For this comparison I took 9 crystals of space group Immm that contain germanium and calculated their band gaps with PBE, using FLEUR. I used crystal structures that had already been relaxed with PBEsol. Unlike the other values, the mean atomic mass comes straight from the chemical formula.

\begin{tabular}{lrr}
\hline
crystal & band gap (eV) & mean atomic mass (u) \\
\hline
Co2PtGe6 & 0.0 & 83.2 \\
Zr2ZnNiGe2 & 0.0 & 75.3 \\
TiGe2 & 0.0 & 64.4 \\
HfTiGe2O8 & 1.6 & 41.6 \\
SiGeSn2O8 & 1.5 & 38.8 \\
Ge3SnO8 & 1.3 & 38.7 \\
TiGe3O8 & 1.7 & 32.8 \\
SiGe3O8 & 2.3 & 31.2 \\
Si3GeO8 & 3.9 & 23.7 \\
\hline
\end{tabular}

- I see a general tendency for the mean atomic mass to be lower when the band gap is larger. It is a tendency, not a law.
- HfTiGe2O8 and Ge3SnO8 break the pattern. With 1.6 eV, HfTiGe2O8 has the larger band gap (against 1.3 eV for Ge3SnO8), while its mean atomic mass of 41.6 u is higher than the 38.7 u of Ge3SnO8.
- If I separate the 6 crystals that contain oxygen from the others, their mean band gap comes to 2.0 eV, compared with 0.0 eV.